This entry collects 11 germanium-doped crystals. For each one I list the maximum gap near the Fermi level and maximum atomic spin moment, calculated in the unnamed plane-wave code at the HSE06 level. The crystal structures had been relaxed with r2SCAN before these calculations.

```
crystal	crystal structure	defect	max. gap near the Fermi level (eV)	max. spin moment of an atom (μB)
GaBO3	R-3c	Ge-doped, cell of 40 atoms	3.425	0.27
BiVO4	I4_1/a	Ge-doped, cell of 24 atoms	1.512	0.15
LaNbO4	I4_1/a	Ge-doped, cell of 48 atoms	5.129	0.20
Ba3ZnN2O	P4/mmm	Ge-doped, cell of 28 atoms	0.864	0.18
ScNbO4	P2/c	Ge-doped, cell of 48 atoms	3.873	0.39
MgAlInSe4	I-4	Ge-doped, cell of 56 atoms	1.749	0.15
BeSe	zinc blende	Ge-doped, cell of 54 atoms	1.552	0.47
Ag3SeNO3	R3c	Ge-doped, cell of 32 atoms	0.868	0.66
MgAl2O4	spinel	Ge-doped, cell of 56 atoms	4.247	0.30
Ti4Bi2O11	C2/m	Ge-doped, cell of 51 atoms	2.167	0.17
YAlO3	R32	Ge-doped, cell of 40 atoms	2.394	0.19
```

Sorting by the maximum atomic spin moment does not bring the maximum gap near the Fermi level into any recognisable order.